# Calculated mean nearest-neighbour distance, work function, density of states near the Fermi level and surface energy for films with (10-10) faces

Below are the mean nearest-neighbour distance, work function, density of states near the Fermi level and surface energy of 9 films with (10-10) faces. All values were calculated with PBE in VASP.

| crystal | crystal structure | film | mean nearest-neighbour distance (Å) | work function (eV) | DOS within 0.2 eV of the Fermi level (states/eV per atom) | surface energy (J/m²) |
|---|---|---|---|---|---|---|
| CrGeTe2(10-10) | P-3m1 | 7.2 Å | 2.80 | 4.31 | 0.3 | 0.199 |
| PtTe2(10-10) | CdI2 type | 14.0 Å | 2.68 | 4.87 | 0.4 | 0.516 |
| Hf2NbN3(10-10) | P-3m1 | 11.0 Å | 2.14 | 4.13 | 0.4 | 2.346 |
| TiNb2CN2(10-10) | P-3m1 | 10.7 Å | 2.06 | 4.01 | 0.4 | 2.305 |
| ZrTi2N3(10-10) | P-3m1 | 10.7 Å | 2.06 | 3.98 | 0.5 | 2.469 |
| Ti2CN(10-10) | P-3m1 | 7.8 Å | 2.08 | 2.98 | 0.7 | 2.371 |
| ZrTaB2(10-10) | R-3m | 4.8 Å | 2.10 | 4.43 | 0.7 | 2.783 |
| NiSb(10-10) | NiAs type | 10.3 Å | 2.56 | 4.46 | 0.7 | 0.794 |
| NiPd(10-10) | R-3m | 5.4 Å | 2.52 | 4.78 | 1.7 | 1.657 |

The mean nearest-neighbour distance and the work function tend to rise together: a larger mean nearest-neighbour distance usually goes with a larger work function. CrGeTe2(10-10) goes against this tendency: its mean nearest-neighbour distance is larger than that of NiPd(10-10) (2.80 Å against 2.52 Å), yet its work function is smaller (4.31 eV against 4.78 eV). For the 3 crystals that contain titanium, the mean work function comes to 3.66 eV. The remaining crystals have a mean of 4.50 eV.